Below are 16 crystals that contain titanium. For each, the table gives formation energy, mean nearest-neighbour distance and density of states near the Fermi level, calculated with LDA in SIESTA 5.4.2.

```json
[
  {"crystal": "TiTaSi4 (F222)", "formation energy (eV/atom)": -0.6446, "mean nearest-neighbour distance (Å)": 2.5157, "DOS within 0.2 eV of the Fermi level (states/eV per atom)": 0.25},
  {"crystal": "ScTiN2 (R-3m)", "formation energy (eV/atom)": -2.5661, "mean nearest-neighbour distance (Å)": 2.1276, "DOS within 0.2 eV of the Fermi level (states/eV per atom)": 0.31},
  {"crystal": "TiNbC2 (P4/mmm)", "formation energy (eV/atom)": -0.8578, "mean nearest-neighbour distance (Å)": 2.1748, "DOS within 0.2 eV of the Fermi level (states/eV per atom)": 0.31},
  {"crystal": "Ti2Al3PtRu4 (R3m)", "formation energy (eV/atom)": -0.8812, "mean nearest-neighbour distance (Å)": 2.5516, "DOS within 0.2 eV of the Fermi level (states/eV per atom)": 0.34},
  {"crystal": "TiSi2 (Fddd)", "formation energy (eV/atom)": -0.6794, "mean nearest-neighbour distance (Å)": 2.5095, "DOS within 0.2 eV of the Fermi level (states/eV per atom)": 0.36},
  {"crystal": "TiTaNbN3 (Imm2)", "formation energy (eV/atom)": -1.8825, "mean nearest-neighbour distance (Å)": 2.1216, "DOS within 0.2 eV of the Fermi level (states/eV per atom)": 0.41},
  {"crystal": "Ti3VSi4 (Pm)", "formation energy (eV/atom)": -0.7704, "mean nearest-neighbour distance (Å)": 2.4318, "DOS within 0.2 eV of the Fermi level (states/eV per atom)": 0.52},
  {"crystal": "TiNbSi2 (P4/mmm)", "formation energy (eV/atom)": -0.4002, "mean nearest-neighbour distance (Å)": 2.5176, "DOS within 0.2 eV of the Fermi level (states/eV per atom)": 0.59},
  {"crystal": "Ti2Sn (P6_3/mmc)", "formation energy (eV/atom)": -0.3992, "mean nearest-neighbour distance (Å)": 2.7161, "DOS within 0.2 eV of the Fermi level (states/eV per atom)": 0.60},
  {"crystal": "TiCrO3 (R3c)", "formation energy (eV/atom)": -2.9254, "mean nearest-neighbour distance (Å)": 1.9375, "DOS within 0.2 eV of the Fermi level (states/eV per atom)": 0.62},
  {"crystal": "TiMo3 (Immm)", "formation energy (eV/atom)": -0.1663, "mean nearest-neighbour distance (Å)": 2.6686, "DOS within 0.2 eV of the Fermi level (states/eV per atom)": 0.63},
  {"crystal": "Ti3Cu5IrW (Amm2)", "formation energy (eV/atom)": -0.0831, "mean nearest-neighbour distance (Å)": 2.5372, "DOS within 0.2 eV of the Fermi level (states/eV per atom)": 0.68},
  {"crystal": "TiAlCoCu (Pmm2)", "formation energy (eV/atom)": -0.2564, "mean nearest-neighbour distance (Å)": 2.3774, "DOS within 0.2 eV of the Fermi level (states/eV per atom)": 0.71},
  {"crystal": "Ti2CuIr (P2_1/m)", "formation energy (eV/atom)": -0.3770, "mean nearest-neighbour distance (Å)": 2.5182, "DOS within 0.2 eV of the Fermi level (states/eV per atom)": 0.89},
  {"crystal": "Ti2Co (antifluorite)", "formation energy (eV/atom)": -0.0400, "mean nearest-neighbour distance (Å)": 2.4468, "DOS within 0.2 eV of the Fermi level (states/eV per atom)": 0.91},
  {"crystal": "Ti2Al (P6_3/mmc)", "formation energy (eV/atom)": -0.3204, "mean nearest-neighbour distance (Å)": 2.6268, "DOS within 0.2 eV of the Fermi level (states/eV per atom)": 1.10}
]
```

Look at density of states near the Fermi level and formation energy side by side. A higher density of states near the Fermi level usually comes with a higher formation energy. Not every crystal fits. TiCrO3 has a higher density of states near the Fermi level than TiTaSi4 (0.62 states/eV per atom against 0.25 states/eV per atom), but a lower formation energy (-2.9254 eV/atom against -0.6446 eV/atom). Compare the two ends. Ti2Co shows the highest formation energy, -0.0400 eV/atom. TiCrO3 shows the lowest formation energy, -2.9254 eV/atom.